# The substitution energy and maximum gap near the Fermi level of aluminium-doped crystals from calculation

We calculated the substitution energy and maximum gap near the Fermi level of 9 aluminium-doped crystals with PBE in GPAW and list the results below.

| crystal | crystal structure | defect | substitution energy (eV) | max. gap near the Fermi level (eV) |
|---|---|---|---|---|
| SiGe3 | R3m | Al-doped, cell of 64 atoms | 0.25 | 0.2 |
| Zn2Cd2SiGeS8 | C2/m | Al-doped, cell of 56 atoms | −1.71 | 0.3 |
| Si5Ge3 | Pm | Al-doped, cell of 32 atoms | 0.57 | 0.3 |
| ZnCd2S3 | P3m1 | Al-doped, cell of 36 atoms | 0.46 | 1.0 |
| MgZnCd2Se4 | I-4 | Al-doped, cell of 32 atoms | 1.59 | 1.0 |
| Si3Ge3N8 | Cc | Al-doped, cell of 28 atoms | −1.16 | 3.3 |
| Si3GeO8 | Immm | Al-doped, cell of 36 atoms | 0.61 | 3.5 |
| CaCdF4 | R-3m | Al-doped, cell of 24 atoms | 2.75 | 3.8 |
| BN | wurtzite | Al-doped, cell of 48 atoms | 2.23 | 5.2 |

No crystal in the table exceeds Al-doped BN in maximum gap near the Fermi level, at 5.2 eV, and none falls below Al-doped SiGe3, at 0.2 eV. Ordered by maximum gap near the Fermi level, the crystals fall roughly into the same order of substitution energy. The trend does not hold for Al-doped Si3Ge3N8 relative to Al-doped Si5Ge3. The maximum gap near the Fermi level is larger for Al-doped Si3Ge3N8 (3.3 eV) than for Al-doped Si5Ge3 (0.3 eV), while the substitution energy is lower for Al-doped Si3Ge3N8 (−1.16 eV) than for Al-doped Si5Ge3 (0.57 eV).

The defects carry no charge, and their energies assume exchange of atoms with the pure elements.